# Calculated minimum direct gaps of crystals of space group R3m that contain sulfur

What follows is a table of minimum direct gaps for 7 crystals of space group R3m that contain sulfur, computed with VASP 6.6.1 at the r2SCAN level. The geometries come from an earlier relaxation with PBE and were kept as they were for the present calculations. No calculation is needed for the mean atomic mass, which is obtained from the composition given by the formula.

\begin{tabular}{lrr}
\hline
crystal & mean atomic mass (u) & minimum direct gap (eV) \\
\hline
Ge4SeS7 & 49.5 & 0.405 \\
Sn4SeS7 & 64.9 & 1.250 \\
Mg3Zn4Se5S2 & 56.7 & 2.002 \\
ZnS & 48.7 & 2.593 \\
Mg5Se2S3 & 37.6 & 3.284 \\
Mg2SeS & 39.9 & 3.285 \\
MgS & 28.2 & 4.035 \\
\hline
\end{tabular}

Among the crystals listed, the largest minimum direct gap belongs to MgS (4.035 eV) and the smallest minimum direct gap to Ge4SeS7 (0.405 eV). Across the table, crystals with a larger minimum direct gap tend to have a lower mean atomic mass, although the trend is not strict. An example that runs the other way is Sn4SeS7, whose minimum direct gap of 1.250 eV is larger than the 0.405 eV of Ge4SeS7, while its mean atomic mass, 64.9 u, is higher than the 49.5 u found for Ge4SeS7. The 4 crystals that contain magnesium have a mean minimum direct gap of 3.151 eV, compared with 1.416 eV for the rest.